For 7 point defects in crystals that contain oxygen, the gap between filled and empty levels and defect formation energy were calculated with PBEsol using Quantum ESPRESSO 7.5, and the results are collected in the table below.

```
crystal     crystal structure                                      defect  gap between filled and empty levels (eV)  defect formation energy (eV)
Zn3CdO4                  P3m1   O vacancy (site 1 of 4), cell of 31 atoms                                       1.2                          3.41
SrTiO3                 I4/mcm   O vacancy (6-fold site), cell of 39 atoms                                       0.0                          5.33
MgZn4O5                   R3m   O vacancy (site 1 of 5), cell of 29 atoms                                       1.3                          3.84
BAsO4                     I-4          As-on-B antisite, cell of 30 atoms                                       2.7                          5.21
Al2Cd3SnO8                 Cm  Al vacancy (site 2 of 2), cell of 27 atoms                                       0.0                         11.44
ZrHfO4                 Pmn2_1         Zr-on-Hf antisite, cell of 24 atoms                                       3.7                          0.37
K3TaNb2O9                Amm2   K vacancy (site 2 of 2), cell of 29 atoms                                       0.0                          4.55
```

If the crystals are compared in pairs, the one with the higher defect formation energy usually has the smaller gap between filled and empty levels. The trend does not hold everywhere. Compare the As-on-B antisite in BAsO4 and the O vacancy in Zn3CdO4, with a defect formation energy of 5.21 eV and 3.41 eV respectively. Although the As-on-B antisite in BAsO4 has the higher defect formation energy, its gap between filled and empty levels of 2.7 eV is larger than the 1.2 eV found for the O vacancy in Zn3CdO4. At the top of the range for defect formation energy is the Al vacancy in Al2Cd3SnO8, with 11.44 eV. At the bottom is the Zr-on-Hf antisite in ZrHfO4, with 0.37 eV. Only neutral defects are included, and the energies assume that atoms are exchanged with the pure elements.